## Crystals that contain nitrogen: shear modulus and volume per atom

VASP was used with RPBE to calculate shear modulus and volume per atom. The calculations cover 8 crystals that contain nitrogen. The table below gives the results. The mean atomic mass is not a calculated result. It follows directly from the chemical formula.

```
crystal          mean atomic mass (u)  shear modulus (GPa)  volume per atom (Å³)
WN2 (P-6m2)                      70.6                  224                 9.786
AlN (rock salt)                  20.5                  206                 8.562
Nb4C3N (Pm-3m)                   52.7                  180                11.485
ScAl3N4 (Pm-3m)                  22.7                  175                 9.552
ScAlN2 (P4/mmm)                  25.0                  158                10.401
Sc3AlN4 (Pm-3m)                  27.2                  150                11.146
WPN (P3m1)                       76.3                  141                12.628
MgSiSbN (P3m1)                   47.0                   30                20.694
```

In this table, a larger volume per atom tends to go with a lower shear modulus. The tendency has exceptions. The tendency does not hold for every pair. For Nb4C3N, the volume per atom is larger than for ScAlN2 (11.485 Å³ and 10.401 Å³), but the shear modulus is higher (180 GPa and 158 GPa).